Crystals of space group P3m1: elastic constant C11, formation energy and volume per atom

For 15 crystals of space group P3m1 we calculated the elastic constant C11, formation energy and volume per atom with PET-OMat-S, running UPET, and the results are summarised below. The mean atomic mass follows from the formula alone and needs no calculation.

| crystal | C11 (GPa) | formation energy (eV/atom) | volume per atom (Å³) | mean atomic mass (u) |
|---|---|---|---|---|
| ZnPbTeSe | 46.1 | -0.42 | 34.9 | 119.8 |
| MgZnPbSe3 | 46.3 | -0.74 | 29.6 | 89.0 |
| Li3Mg5 | 47.6 | -0.02 | 21.6 | 17.8 |
| MgCd5Te4Se2 | 55.4 | -0.57 | 33.8 | 104.6 |
| TiInAs2 | 72.5 | -0.21 | 27.1 | 78.1 |
| InSbAsN | 76.9 | 0.35 | 23.4 | 81.4 |
| GaIn2Sb2P | 78.2 | -0.12 | 30.9 | 95.6 |
| CdSnP2 | 80.5 | -0.04 | 26.6 | 73.3 |
| BaSiBH | 140.8 | -0.11 | 16.3 | 44.3 |
| Si2Sn3C3 | 157.8 | 0.61 | 17.7 | 56.0 |
| In3Ni2Au3Pd4 | 190.6 | -0.23 | 16.6 | 123.2 |
| AlGa2PN2 | 199.1 | -0.40 | 14.3 | 37.6 |
| Ni2Ru2SiGe | 337.1 | -0.27 | 12.5 | 70.0 |
| ZrSi5C6 | 392.9 | -0.13 | 11.4 | 25.3 |
| Si7GeC8 | 466.0 | -0.17 | 10.7 | 22.8 |

At the top end, Si7GeC8 reaches an elastic constant C11 of 466.0 GPa, and at the bottom end ZnPbTeSe has 46.1 GPa. In most cases a crystal with a larger volume per atom has a lower elastic constant C11. One exception is GaIn2Sb2P, whose volume per atom of 30.9 Å³ is larger than the 21.6 Å³ of Li3Mg5, whilst its elastic constant C11, 78.2 GPa, is higher than 47.6 GPa. Likewise, MgCd5Te4Se2 has a larger volume per atom than MgZnPbSe3 (33.8 Å³ and 29.6 Å³ respectively), although the elastic constant C11 of MgCd5Te4Se2, 55.4 GPa, is higher than that of MgZnPbSe3, 46.3 GPa. Of the crystals listed, 3 contain carbon. Their mean elastic constant C11 is 338.9 GPa, compared with 114.3 GPa for the rest.